# Table of distance to the site's neighbours, substitution energy and density of states near the Fermi level for magnesium-doped crystals

Calculations with PBEsol in the unnamed code gave the distance to the site's neighbours, substitution energy and density of states near the Fermi level of the 9 magnesium-doped crystals shown below.

\begin{tabular}{lrrrrr}
\hline
crystal & crystal structure & defect & mean distance to neighbours (Å) & substitution energy (eV) & DOS within 0.4 eV of the Fermi level (states/eV per atom) \\
\hline
ThInNi & P-62m & Mg-doped, cell of 27 atoms & 3.0592 & 0.742 & 0.67 \\
ZrAg5 & P4/mmm & Mg-doped, cell of 24 atoms & 2.9624 & -0.225 & 0.49 \\
LiNi2P2 & I4/mmm & Mg-doped, cell of 25 atoms & 2.8990 & 0.120 & 0.49 \\
Ag & P6\_3/mmc & Mg-doped, cell of 48 atoms & 2.8717 & -0.667 & 0.26 \\
Ta2AgSb3 & P-4m2 & Mg-doped, cell of 24 atoms & 2.8270 & -0.316 & 0.48 \\
GaCuTe2 & R3m & Mg-doped, cell of 28 atoms & 2.7622 & -0.836 & 0.21 \\
MoP & WC type & Mg-doped, cell of 36 atoms & 2.5140 & 1.830 & 0.39 \\
Mn2Al & I4/mmm & Mg-doped, cell of 27 atoms & 2.5021 & 2.487 & 0.86 \\
Sc2C & CdI2 type & Mg-doped, cell of 27 atoms & 2.3179 & 1.002 & 0.76 \\
\hline
\end{tabular}

- A higher substitution energy generally goes with a higher density of states near the Fermi level.
- The trend does not hold for Mg-doped MoP against Mg-doped ZrAg5. Although Mg-doped MoP has a higher substitution energy, 1.830 eV compared with −0.225 eV, its density of states near the Fermi level of 0.39 states/eV per atom is lower than the 0.49 states/eV per atom of Mg-doped ZrAg5.
- The highest density of states near the Fermi level in the table belongs to Mg-doped Mn2Al (0.86 states/eV per atom), the lowest to Mg-doped GaCuTe2 (0.21 states/eV per atom).

The defects carry no charge. Atoms removed or added are exchanged with the pure elements.